For 9 crystals of space group P3m1, the table gives mean nearest-neighbour distance, maximum atomic spin moment and density as calculated with PBEsol in the unnamed code.

\begin{tabular}{lrrr}
\hline
crystal & mean nearest-neighbour distance (Å) & max. spin moment of an atom (μB) & density (g/cm³) \\
\hline
Mn2CdHgS4 & 2.435 & 4.1 & 5.0 \\
LaFe3O6 & 1.993 & 3.8 & 5.4 \\
Co9Pd5 & 2.493 & 1.9 & 10.4 \\
V6Ge7Pb2C & 2.415 & 1.8 & 6.9 \\
CoCuAg & 2.531 & 1.7 & 9.8 \\
TiCrSiC3 & 1.913 & 1.4 & 4.0 \\
Sr3ZrHfRuO9 & 2.165 & 1.1 & 6.5 \\
VFe2N3 & 1.825 & 0.3 & 5.9 \\
TiNbCo8Mo2 & 2.434 & 0.3 & 9.4 \\
\hline
\end{tabular}

Crystals with a higher density mostly have a larger mean nearest-neighbour distance as well, though not without exceptions. Sr3ZrHfRuO9 runs against this: its density is higher than that of Mn2CdHgS4 (6.5 g/cm³ against 5.0 g/cm³), yet its mean nearest-neighbour distance, 2.165 Å, is smaller than the 2.435 Å of Mn2CdHgS4. Of the crystals in the table, Co9Pd5 has the highest density, 10.4 g/cm³, and TiCrSiC3 the lowest density, 4.0 g/cm³.